Calculated values of volume per atom, band gap and density for crystals of space group I2_12_12_1

For 15 crystals of space group I2_12_12_1, the table gives the volume per atom, band gap and density as we calculate them with PBEsol, using the unnamed plane-wave code. We take the mean atomic mass from the formula, not from the calculations. With PBEsol, calculated band gaps tend to fall below measured values.

```
crystal      volume per atom (Å³)  band gap (eV)  mean atomic mass (u)  density (g/cm³)
InAgPBr                    27.612           0.45                    83            5.015
Zn2HgTe3                   26.819           0.00                   119            7.370
CdSnAsP                    26.441           0.00                    84            5.291
Al3AgAsPTe2                25.479           0.59                    69            4.480
ZnSiSbAs                   24.087           0.31                    73            5.001
CdGeAsP                    23.480           0.25                    73            5.144
CdAsP                      23.044           0.49                    73            5.244
Si3Ge4Sn                   22.835           0.29                    62            4.486
AlAgSeS                    22.259           1.47                    61            4.586
Zn2CdSe3                   21.621           0.25                    80            6.145
SbNO                       19.975           1.07                    51            4.205
ZnSiAsP                    19.945           1.02                    50            4.149
AlCuSeS                    19.588           1.30                    50            4.272
ZrTaV4                     15.257           0.00                    79            8.633
AsNO                       14.949           2.18                    35            3.885
```

As a tendency, the table pairs a larger volume per atom with a higher mean atomic mass. Al3AgAsPTe2 and Zn2CdSe3 go against this tendency. The volume per atom of Al3AgAsPTe2 is larger (25.479 Å³ against 21.621 Å³), yet its mean atomic mass is lower (69 u against 80 u). The volume per atom of Zn2HgTe3 is 26.819 Å³ and that of CdSnAsP is 26.441 Å³, almost the same, yet the mean atomic mass differs clearly, 119 u against 84 u. Averaged over the 3 crystals that contain silver, the volume per atom is 25.117 Å³, against 21.503 Å³ for the remaining crystals. The volume per atom is largest for InAgPBr, at 27.612 Å³, and smallest for AsNO, at 14.949 Å³.